We calculate the density of states near the Fermi level and Fermi velocity of 10 crystals of space group I-4m2. We use PBE and run the calculations in VASP 6.6.1. The table below shows the results. All structures are first relaxed with PBEsol. Only then do we compute the values. No calculation gives the mean atomic mass. We take it from the formula.

| crystal | DOS within 0.2 eV of the Fermi level (states/eV per atom) | mean Fermi velocity (×10⁵ m/s) | mean atomic mass (u) |
|---|---|---|---|
| SiGe | 0.4 | 13.2 | 50.36 |
| NbAl2Ni | 0.8 | 2.9 | 51.39 |
| MgCdSi | 0.5 | 7.0 | 54.93 |
| MgGaCd | 0.4 | 11.0 | 68.81 |
| CoNiCuMo | 0.8 | 2.9 | 69.28 |
| MgCdGe | 0.5 | 8.5 | 69.78 |
| CoCuRhMo | 0.8 | 3.0 | 80.33 |
| InGe | 0.5 | 10.3 | 93.72 |
| GeSn | 0.4 | 12.5 | 95.67 |
| GePb | 0.5 | 11.8 | 139.91 |

The 5 crystals that contain germanium have a mean Fermi velocity of 11.3 ×10⁵ m/s. The others have a mean of 5.4 ×10⁵ m/s. As a rule, a higher Fermi velocity comes with a lower density of states near the Fermi level. The rule is a tendency, not a law. MgGaCd has a Fermi velocity of 11.0 ×10⁵ m/s and a density of states near the Fermi level of 0.4 states/eV per atom. GePb has a higher Fermi velocity, 11.8 ×10⁵ m/s. Its density of states near the Fermi level, 0.5 states/eV per atom, is nonetheless higher. This pair goes against the trend.